The formation energies of crystals of space group Cm

We computed the formation energies of 7 crystals of space group Cm at the PBEsol level in CP2K, and the table gathers the values. Unlike the calculated values, the mean atomic mass comes from the formula rather than from the calculations.

```
crystal        mean atomic mass (u)  formation energy (eV/atom)
InAuSn                       143.50                      -0.206
Ge3Sn2Te2Se2S                 90.05                      -0.299
W2MoSi5Ge                     75.19                      -0.380
Co2Pt5IrSi8                   94.39                      -0.750
AlIn3O6                       46.74                      -1.833
LuIn3O6                       61.54                      -2.012
HfTiN2                        63.59                      -2.026
```

On the whole, the formation energy rises with the mean atomic mass. The trend does not hold for HfTiN2 and AlIn3O6. Although the mean atomic mass of HfTiN2 is higher (63.59 u versus 46.74 u), its formation energy (-2.026 eV/atom) is lower than that of AlIn3O6 (-1.833 eV/atom). The formation energy ranges from -2.026 eV/atom for HfTiN2 to -0.206 eV/atom for InAuSn.

Not all of these crystals are necessarily accessible in practice, since calculations of this kind cannot show whether they can be made, and some exist only on paper.